**Crystals that contain tungsten: volume per atom, band gap and density**

The volume per atom, band gap and density given here for 6 crystals that contain tungsten are computed values. They come from vdW-DF2 calculations carried out with SIESTA 5.4.2. The mean atomic mass in the table comes from the formula alone. No calculation was needed for it.

```
crystal,volume per atom (Å³),band gap (eV),mean atomic mass (u),density (g/cm³)
WSiO5 (I4mm),15.5,1.47,41.70,4.47
WMoO6 (Amm2),15.0,1.27,46.97,5.21
SrWS4 (I4_1/a),28.2,1.10,66.62,3.92
CaWS4 (I4_1/a),26.2,0.87,58.69,3.72
TaWN2 (Pmm2),11.3,0.00,98.20,14.43
VWO4 (Cmmm),11.4,0.00,49.80,7.23
```

Density and volume per atom tend to move in opposite directions. Where the density is higher, the volume per atom is usually smaller. The trend does not hold for SrWS4 and CaWS4. SrWS4 has a higher density than CaWS4 (3.92 g/cm³ and 3.72 g/cm³). Its volume per atom of 28.2 Å³ is still larger than the 26.2 Å³ of CaWS4. The larger volume per atom of SrWS4 does not make it the less dense crystal. Its atoms are heavier on average, with 66.62 u against 58.69 u for CaWS4. This difference in mass fully accounts for the higher density of SrWS4.